# Data set: band gap and net spin moment per atom of crystals of space group Fm-3m

For 10 crystals of space group Fm-3m, we report the band gap and net spin moment per atom as obtained from calculations with HSE06, run in VASP 6.6.1. The calculations start from crystal structures that had previously been relaxed with PBEsol. Unlike the other columns, the mean atomic mass is not calculated in these runs. It is derived from the formula alone.

| crystal | mean atomic mass (u) | band gap (eV) | net moment per atom (μB) |
|---|---|---|---|
| Cs2NaFeF6 | 46 | 5.1 | 0.500 |
| Ba2NiMoO6 | 53 | 3.2 | 0.200 |
| Sr2NiMoO6 | 43 | 2.9 | 0.200 |
| Cs2VPbI6 | 129 | 2.9 | 0.300 |
| Ca2TiMnO6 | 28 | 2.7 | 0.300 |
| Ba2TiMnO6 | 47 | 2.1 | 0.300 |
| TiMnPb2O6 | 61 | 1.9 | 0.300 |
| BaSrRu2O6 | 52 | 0.0 | 0.434 |
| Ba2TaRuO6 | 65 | 0.0 | 0.100 |
| La2TiMnS6 | 57 | 0.0 | 0.476 |

In this table, the net spin moment per atom and the mean atomic mass show no clear relation to each other. The net spin moment per atom ranges from 0.100 μB for Ba2TaRuO6 up to 0.500 μB for Cs2NaFeF6.